**Crystals of space group Pm-3m that contain sulfur: transverse speed of sound and lattice parameter a**

Calculations with PBE in VASP provided the transverse speed of sound and lattice parameter a of 12 crystals of space group Pm-3m that contain sulfur, which are summarized in the table below.

```
crystal  transverse speed of sound (km/s)   a (Å)
Rb8Se3S                             1.502  8.0492
Rb8SeS3                             1.588  7.9065
K8SeS3                              2.219  7.5382
Na8SeS3                             2.909  6.6403
Ba4SeS3                             2.312  6.4880
Sr4SeS3                             2.853  6.1249
Sn4Se3S                             2.245  6.0130
Li8Se3S                             3.285  5.9297
Na8SO3                              3.210  5.8649
Li8SeS3                             3.961  5.7779
Mg4Se3S                             3.406  5.4381
Yb4SO3                              2.630  5.0398
```

When the crystals are compared pairwise, the one with the larger lattice parameter a mostly has the lower transverse speed of sound. Not every pair follows the rule. For Li8Se3S the lattice parameter a is 5.9297 Å and for Yb4SO3 it is 5.0398 Å, yet the transverse speed of sound of Li8Se3S (3.285 km/s) is higher than that of Yb4SO3 (2.630 km/s). The same kind of deviation is seen between Na8SeS3 and Sn4Se3S. The lattice parameter a of Na8SeS3 is larger than that of Sn4Se3S (6.6403 Å and 6.0130 Å), and yet the transverse speed of sound of Na8SeS3 is higher, at 2.909 km/s against 2.245 km/s. The highest transverse speed of sound in the table belongs to Li8SeS3, at 3.961 km/s, and the lowest to Rb8Se3S, at 1.502 km/s.